This table holds electron affinity, ionisation energy and mean nearest-neighbour distance for 12 films with (010) faces that contain oxygen, all calculated in VASP 6.6.1 at the PBEsol level.

```
crystal         crystal structure                    film  electron affinity (eV)  ionisation energy (eV)  mean nearest-neighbour distance (Å)
HfTiO4(010)                    Pc                   5.3 Å                    4.21                   8.014                               1.8723
YTaO4(010)                   P2/c                   5.4 Å                    3.04                   7.694                               1.9426
ZrTiO4(010)                P2_1/m                   5.4 Å                    3.93                   7.345                               1.8649
TaVO5(010)                 P2_1/m                   3.7 Å                    5.04                   6.897                               1.7661
HfSiO4(010)                  Cmmm                   9.8 Å                    5.81                   6.817                               1.8529
V2O5(010)                    Pmmn                   5.8 Å                    5.14                   6.605                               1.6991
KIO3(010)                  P2_1/m                   9.6 Å                    3.05                   6.484                               1.9877
MgZn2CdO4(010)                 Cm                   5.0 Å                    4.21                   5.732                               1.9330
TaCrO4(010)                  Cmmm                   6.6 Å                    4.50                   5.034                               1.9171
HfO2(010)                       –  8 Å, Hf at the surface                    1.76                   3.724                               2.0008
CsRbCu2O4(010)               Amm2                   7.6 Å                    3.42                   3.678                               2.0549
K2PdO2(010)                  Immm                  10.5 Å                    1.90                   1.985                               2.2255
```

Electron affinity and mean nearest-neighbour distance tend to move in opposite directions: where electron affinity is larger, mean nearest-neighbour distance is usually smaller. TaCrO4(010) and ZrTiO4(010) go against this tendency. TaCrO4(010) has the larger electron affinity (4.50 eV against 3.93 eV), yet its mean nearest-neighbour distance is larger: 1.9171 Å against 1.8649 Å.

Comparing CsRbCu2O4(010) with YTaO4(010) gives a further exception. With 3.42 eV, the electron affinity of CsRbCu2O4(010) is larger than the 3.04 eV of YTaO4(010), but the mean nearest-neighbour distance of CsRbCu2O4(010) is larger: 2.0549 Å versus 1.9426 Å. At the top of the mean nearest-neighbour distance range is K2PdO2(010) with 2.2255 Å. At the bottom is V2O5(010) with 1.6991 Å.